**Minimum direct gap, ionisation energy and electron affinity for films that contain zinc**

The table lists minimum direct gap, ionisation energy and electron affinity for 6 films that contain zinc, calculated with PBE in SIESTA 5.4.2. Structures were relaxed beforehand with r2SCAN.

| crystal | crystal structure | film | minimum direct gap (eV) | ionisation energy (eV) | electron affinity (eV) |
|---|---|---|---|---|---|
| Zn5TeSe2S2(100) | Imm2 | 6.0 Å | 1.821 | 5.058 | 3.24 |
| Zn5Te4Se(11-20) | R3m | 6.4 Å | 2.078 | 5.326 | 3.47 |
| MgZn3Cd2O6(10-10) | P31m | 5.1 Å | 1.515 | 5.554 | 4.05 |
| ZnHg2TeS2(100) | Imm2 | 8.6 Å | 1.494 | 5.567 | 4.07 |
| Zn2SeS(11-20) | P3m1 | 9.7 Å | 2.557 | 5.769 | 3.21 |
| ZnCdSeS(11-20) | R3m | 8.0 Å | 1.939 | 5.866 | 3.93 |

The electron affinity is largest for ZnHg2TeS2(100), at 4.07 eV, and smallest for Zn2SeS(11-20), at 3.21 eV. Crystals with a larger electron affinity mostly have a smaller minimum direct gap.

Compare Zn5Te4Se(11-20) with Zn5TeSe2S2(100). With 3.47 eV, Zn5Te4Se(11-20) has the larger electron affinity (against 3.24 eV), yet its minimum direct gap of 2.078 eV is larger than the 1.821 eV of Zn5TeSe2S2(100). Zn5TeSe2S2(100) and Zn2SeS(11-20) have nearly the same electron affinity (3.24 eV and 3.21 eV) but clearly different minimum direct gaps (1.821 eV and 2.557 eV).